The following table gathers 9 crystals that contain tin, together with their density, Poisson's ratio and transverse speed of sound as calculated at the r2SCAN level in VASP.

| crystal | structure | density (g/cm³) | Poisson's ratio | transverse speed of sound (km/s) |
|---|---|---|---|---|
| GeSnS4 | I-4 | 3.34 | 0.251 | 1.861 |
| SrAlSnH | P3m1 | 4.34 | 0.194 | 2.816 |
| Ba6GeSnO2 | Fm-3m | 5.46 | 0.224 | 2.264 |
| MgHgSn2As4 | I-4 | 5.64 | 0.300 | 2.113 |
| SnSe | rock salt | 6.03 | 0.252 | 2.303 |
| SrSnO3 | cubic perovskite | 6.29 | 0.246 | 4.026 |
| SnO2 | Pbcn | 7.00 | 0.301 | 3.626 |
| LaIn2Sn | P4/mmm | 7.42 | 0.290 | 1.923 |
| Cd2SnO4 | Pbam | 7.57 | 0.348 | 2.658 |

As for the density, the two ends of the range are marked by Cd2SnO4 with 7.57 g/cm³ and by GeSnS4 with 3.34 g/cm³. There is a general tendency in the table for the density to increase as the Poisson's ratio increases. You can see an exception in GeSnS4 and Ba6GeSnO2: GeSnS4 has the higher Poisson's ratio of the two, 0.251 compared with 0.224, and still its density (3.34 g/cm³) is lower than that of Ba6GeSnO2 (5.46 g/cm³). The 4 crystals that contain oxygen have a mean density of 6.58 g/cm³, while the others average 5.35 g/cm³. Although the Poisson's ratio of GeSnS4 (0.251) is close to that of SnSe (0.252), the density is 3.34 g/cm³ for GeSnS4 and 6.03 g/cm³ for SnSe.